### Comparing outward shift of the neighbours, maximum shift of a host atom and gap between filled and empty levels in point defects in crystals that contain magnesium

Here we look at 7 point defects in crystals that contain magnesium. For each one, the table gives the outward shift of the neighbours, maximum shift of a host atom and gap between filled and empty levels, calculated with PBE+D3(BJ) using VASP.

```
crystal    crystal structure                                              defect  mean outward shift of neighbours (Å)  max. shift of a host atom (Å)  gap between filled and empty levels (eV)
MgHgI4                P2_1/m           I vacancy (site 3 of 4), cell of 23 atoms                                   1.6                           2.10                                     0.000
Mg4H2O5                P-3m1           O vacancy (site 2 of 3), cell of 43 atoms                                  −1.0                           0.95                                     4.946
MgSn2O3               P2_1/m                        Mg vacancy, cell of 23 atoms                                   0.2                           0.74                                     0.000
MgI2O6                    P3  O vacancy (next to 1 I and 1 Mg), cell of 26 atoms                                   0.0                           0.28                                     1.796
MgPbO2                  P4mm                         O vacancy, cell of 31 atoms                                   0.2                           0.18                                     0.000
MgAl2SiO6              P-3m1                 Mg-on-Al antisite, cell of 40 atoms                                   0.1                           0.11                                     0.000
Mg2ZnO3                P-3m1                 Mg-on-Zn antisite, cell of 24 atoms                                   0.0                           0.03                                     3.315
```

The crystal with the largest outward shift of the neighbours is the I vacancy in MgHgI4 (1.6 Å), and the one with the smallest outward shift of the neighbours is the O vacancy in Mg4H2O5 (−1.0 Å). There is a tendency in the table: where the outward shift of the neighbours is larger, the gap between filled and empty levels is usually smaller. It is a tendency, not a strict law, so some crystals may not follow it.